Each row of the table belongs to one of 20 point defects in crystals that contain titanium and gives defect formation energy, outward shift of the neighbours and maximum shift of a host atom, calculated with PBE+D3(BJ) in VASP.

```
crystal     crystal structure                                                      defect  defect formation energy (eV)  mean outward shift of neighbours (Å)  max. shift of a host atom (Å)
TiPtSe4                 P-3m1                                Pt vacancy, cell of 23 atoms                          3.15                                  −0.2                            0.5
ZrTiSe4                  P2/m                         Ti-on-Zr antisite, cell of 24 atoms                          0.66                                  −0.1                            0.1
TiSn2S6                 P-3m1                                Ti vacancy, cell of 35 atoms                          6.19                                  −0.1                            0.7
TiWMo2Se8               P-6m2                  Se vacancy (site 4 of 4), cell of 35 atoms                          3.34                                  −0.1                            0.1
TiSn3S8                    Pm            S-on-Sn antisite (site 3 of 3), cell of 24 atoms                          2.04                                  −0.1                            0.3
TiMoSe2S2               P-6m2                          S-on-Se antisite, cell of 24 atoms                         −0.45                                   0.0                            0.0
TiSeS                   P-3m1                  Ti vacancy (next to 6 S), cell of 23 atoms                          7.34                                   0.0                            0.1
TiPtMo2S8                P3m1                   S vacancy (site 6 of 8), cell of 35 atoms                          3.47                                   0.0                            0.1
HfTiSe2S2                  Pm  Se-on-S antisite (next to 2 Hf and 1 Ti), cell of 24 atoms                          0.55                                   0.0                            0.0
LiTi3S6                 P-3m1           Li-on-Ti antisite (site 2 of 2), cell of 30 atoms                          2.65                                   0.0                            0.2
TiSnSe3S                 P3m1                          Se-on-S antisite, cell of 24 atoms                          0.35                                   0.0                            0.1
TiSnTe2S2                P3m1           Te-on-S antisite (next to 3 Sn), cell of 24 atoms                          0.75                                   0.1                            0.2
TiMoSe3S                 P3m1                         Se-on-Mo antisite, cell of 24 atoms                          4.84                                   0.1                            0.2
Ti2Se3S                  P3m1                  Se vacancy (site 2 of 3), cell of 23 atoms                          2.96                                   0.1                            0.1
TiIN                     Pmmn                                 N vacancy, cell of 23 atoms                          2.34                                   0.1                            0.4
TiSnSe4                 P-3m1                         Sn-on-Ti antisite, cell of 24 atoms                          2.45                                   0.1                            0.1
TiPt2Se4S2               P3m1  Se-on-Pt antisite (next to 3 S and 3 Se), cell of 36 atoms                          1.75                                   0.1                            0.2
TiPBr                    P3m1                          Br-on-P antisite, cell of 27 atoms                         −1.14                                   0.2                            0.2
Hf2TiSe6                P-3m1                  Se vacancy (site 2 of 3), cell of 35 atoms                          2.75                                   0.3                            0.3
TiMo3Te4S4               P3m1                  Te vacancy (site 1 of 4), cell of 35 atoms                          0.91                                   0.3                            1.4
```

The defect formation energy is highest for the Ti vacancy in TiSeS (7.34 eV) and lowest for the Br-on-P antisite in TiPBr (−1.14 eV). In this table the defect formation energy and the outward shift of the neighbours show no clear relation. The defects are neutral, and their energies are for atoms exchanged with the pure elements.